**Single layers that contain oxygen: computed ionisation energy, minimum direct gap and electron affinity**

Here are the calculated ionisation energy, minimum direct gap and electron affinity for 17 single layers that contain oxygen, obtained with HSE06 in VASP. Before these calculations, the structures were relaxed with PBEsol, a different method.

\begin{tabular}{lrrr}
\hline
crystal & ionisation energy (eV) & minimum direct gap (eV) & electron affinity (eV) \\
\hline
InClO & 8.70 & 4.520 & 4.44 \\
Na2O & 3.32 & 1.915 & 1.41 \\
SnPbO2 & 5.20 & 3.423 & 1.87 \\
BiBrO & 7.89 & 4.063 & 4.50 \\
Tl2O & 5.21 & 1.398 & 3.82 \\
TiGeO3 & 6.33 & 3.191 & 3.54 \\
WTeO & 4.06 & 1.267 & 3.15 \\
PbTiO3 & 5.50 & 4.532 & 1.40 \\
ZnGa2O4 & 6.70 & 2.321 & 4.38 \\
Sb2BrClO2 & 7.32 & 2.804 & 4.60 \\
CdH2O2 & 5.48 & 3.789 & 1.69 \\
SbBrO & 7.26 & 3.776 & 4.68 \\
Rb2O & 2.05 & 1.344 & 1.13 \\
GeSnO2 & 6.08 & 3.524 & 2.59 \\
NbI2O & 5.91 & 1.975 & 4.02 \\
MgH2O2 & 5.76 & 4.666 & 1.09 \\
Cs2O & 2.48 & 1.954 & 1.09 \\
\hline
\end{tabular}

There is a tendency for the ionisation energy to be higher in crystals whose electron affinity is larger. Compare WTeO with MgH2O2: electron affinity 3.15 eV against 1.09 eV, ionisation energy 4.06 eV against 5.76 eV. The electron affinity of WTeO is larger, and still its ionisation energy is lower. Split the table by whether the crystals contain bromine: the 3 that do average 4.59 eV in electron affinity, the others 2.54 eV.